The table lists the lattice parameter c and volume per atom of 10 crystals of space group Ibam. All values were calculated with PET-MAD-S 1.6+D3(BJ) in UPET.

```
crystal,c (Å),volume per atom (Å³)
SiS2,5.51,24.643
BeBr2,5.54,26.573
SiSe2,5.83,28.078
GeSe2,6.13,29.104
Ba2ZnAs2,6.52,29.853
Sr2SCl2,7.72,32.152
SnSe2,6.65,32.436
Sr2SeCl2,8.21,34.419
Ba2ZnSb2,6.94,35.028
Ba2ZnBi2,7.10,37.285
```

The volume per atom and the lattice parameter c tend to go together. A larger volume per atom mostly comes with a larger lattice parameter c. Ba2ZnSb2 and Sr2SCl2 do not fit the tendency. Ba2ZnSb2 has a larger volume per atom (35.028 Å³, against 32.152 Å³ for Sr2SCl2). Its lattice parameter c is smaller all the same (6.94 Å, against 7.72 Å). Likewise, compare Ba2ZnBi2 with Sr2SeCl2. The volume per atom of Ba2ZnBi2 is 37.285 Å³, and that of Sr2SeCl2 is 34.419 Å³. The larger volume per atom belongs to Ba2ZnBi2. The lattice parameter c of Ba2ZnBi2 is nevertheless smaller, with 7.10 Å against 8.21 Å. The lattice parameter c is largest for Sr2SeCl2 (8.21 Å). It is smallest for SiS2 (5.51 Å).